**Computed density of states near the Fermi level and volume per atom for crystals of three elements**

Calculations with MS2 in VASP 6.6.1 give the density of states near the Fermi level and volume per atom of 11 crystals of three elements, collected in the table.

```
crystal          structure  DOS within 0.2 eV of the Fermi level (states/eV per atom)  volume per atom (Å³)
TaAlRu2            Heusler                                                       0.03                14.372
TaNbN2               P-6m2                                                       0.05                10.734
BaPbO3    cubic perovskite                                                       0.16                15.964
NbWO4                I-4m2                                                       0.24                11.322
ZrHfN2              P4/mmm                                                       0.30                11.655
ZrCo2Si2            I4/mmm                                                       0.39                13.151
Ta2Nb3N5              R-3m                                                       0.43                10.615
Hf2SeN                Pmm2                                                       0.47                15.410
Ti3AlB               Pm-3m                                                       0.57                15.403
V2RuRe             Heusler                                                       0.97                13.407
CoCuMo6               Pm-3                                                       1.21                14.328
```

BaPbO3 has the largest volume per atom in the table at 15.964 Å³, while Ta2Nb3N5 has the smallest at 10.615 Å³. The data give no clear link between the volume per atom and the density of states near the Fermi level. The 3 crystals that contain niobium have a mean volume per atom of 10.890 Å³, the others one of 14.211 Å³. TaAlRu2 and CoCuMo6 have nearly the same volume per atom (14.372 Å³ and 14.328 Å³) but clearly different densities of states near the Fermi level (0.03 states/eV per atom and 1.21 states/eV per atom).